### The minimum direct gaps of crystals that contain zirconium

Calculations with RPBE in SIESTA provided the minimum direct gaps of 13 crystals that contain zirconium, which are listed in the table below. The crystal structures used in these calculations had previously been relaxed with PBE. The column with the mean atomic mass is derived from the formula and not from any calculation.

| crystal | structure | minimum direct gap (eV) | mean atomic mass (u) |
|---|---|---|---|
| ZrHfO4 | I4_1/a | 4.35 | 55.62 |
| BaSrZr2O6 | Imm2 | 3.53 | 50.34 |
| Sr2ZrSnO6 | I4/m | 3.76 | 48.12 |
| Sr2ZrSnO6 | Amm2 | 2.67 | 48.12 |
| Sr2ZrSnO6 | P4/mmm | 2.68 | 48.12 |
| Zr2HfGeO8 | Pmm2 | 1.01 | 46.80 |
| BaCaZr2O6 | P4/mmm | 3.54 | 45.59 |
| SrZrO3 | Pnma | 3.69 | 45.37 |
| ZrHfGe2O8 | Pm | 3.94 | 45.25 |
| ZrO2 | Pca2_1 | 3.91 | 41.07 |
| ZrHfSi2O8 | Pm | 4.21 | 37.82 |
| ZrTiO4 | Cmmm | 2.18 | 33.85 |
| ZrSiO4 | I4_1/amd | 4.66 | 30.55 |

Of all entries, ZrSiO4 shows the largest minimum direct gap and Zr2HfGeO8 the smallest, with values of 4.66 eV and 1.01 eV. The mean atomic mass and the minimum direct gap show no clear relation in this table.